Table of band gap and density: crystals of space group Cmcm that contain antimony

This memo covers 11 crystals of space group Cmcm that contain antimony. Their band gap and density were calculated with VASP using r2SCAN, and the results are tabulated below.

```json
[
  {"crystal": "CaSb2", "band gap (eV)": 0.00, "density (g/cm³)": 5.5},
  {"crystal": "Al3Sb2As", "band gap (eV)": 0.00, "density (g/cm³)": 5.1},
  {"crystal": "InSb", "band gap (eV)": 0.00, "density (g/cm³)": 6.8},
  {"crystal": "Al3SbAs2", "band gap (eV)": 0.00, "density (g/cm³)": 4.9},
  {"crystal": "AlSb", "band gap (eV)": 0.00, "density (g/cm³)": 4.9},
  {"crystal": "Li2AgSb", "band gap (eV)": 0.49, "density (g/cm³)": 4.9},
  {"crystal": "BiSbSe4", "band gap (eV)": 0.50, "density (g/cm³)": 5.1},
  {"crystal": "CrSbO4", "band gap (eV)": 1.01, "density (g/cm³)": 5.4},
  {"crystal": "Ca4BiSbO", "band gap (eV)": 1.23, "density (g/cm³)": 4.6},
  {"crystal": "K2CuSb", "band gap (eV)": 1.34, "density (g/cm³)": 3.4},
  {"crystal": "NaSbO3", "band gap (eV)": 1.61, "density (g/cm³)": 5.6}
]
```

The density hardly differs between CaSb2 and CrSbO4 (5.5 g/cm³, 5.4 g/cm³), whereas the band gap does (0.00 eV, 1.01 eV). In this table there is no clear relationship between density and band gap. For the 3 entries that contain oxygen, the mean band gap is 1.28 eV. The remaining entries have a mean of 0.29 eV.